**Surface energy and density of states near the Fermi level of films that contain aluminium**

Calculations with AM05, performed in SIESTA 5.4.2, provide the surface energy and density of states near the Fermi level of the 6 films that contain aluminium gathered in the following table.

| crystal | crystal structure | film | surface energy (J/m²) | DOS within 0.2 eV of the Fermi level (states/eV per atom) |
|---|---|---|---|---|
| ZnAl4Cu(100) | I422 | 9.3 Å | 1.4 | 0.386 |
| AlRu(110) | CsCl type | 10.5 Å | 2.7 | 0.917 |
| Y2AlNi2(100) | Immm | 8.3 Å | 1.7 | 0.874 |
| AlCoRh(11-20) | P3m1 | 6.7 Å | 2.4 | 1.124 |
| Zr3Al(0001) | P6_3/mmc | 10.0 Å | 2.0 | 1.494 |
| Al3Ni2(10-11) | R-3m | 9.5 Å | 1.8 | 0.593 |

Crystals with a higher surface energy tend to have a higher density of states near the Fermi level as well. Not every pair follows this pattern. Although AlRu(110) has a higher surface energy than Zr3Al(0001), 2.7 J/m² versus 2.0 J/m², its density of states near the Fermi level of 0.917 states/eV per atom is lower than that of Zr3Al(0001), which is 1.494 states/eV per atom. The highest density of states near the Fermi level in the table belongs to Zr3Al(0001) (1.494 states/eV per atom), and the lowest to ZnAl4Cu(100) (0.386 states/eV per atom).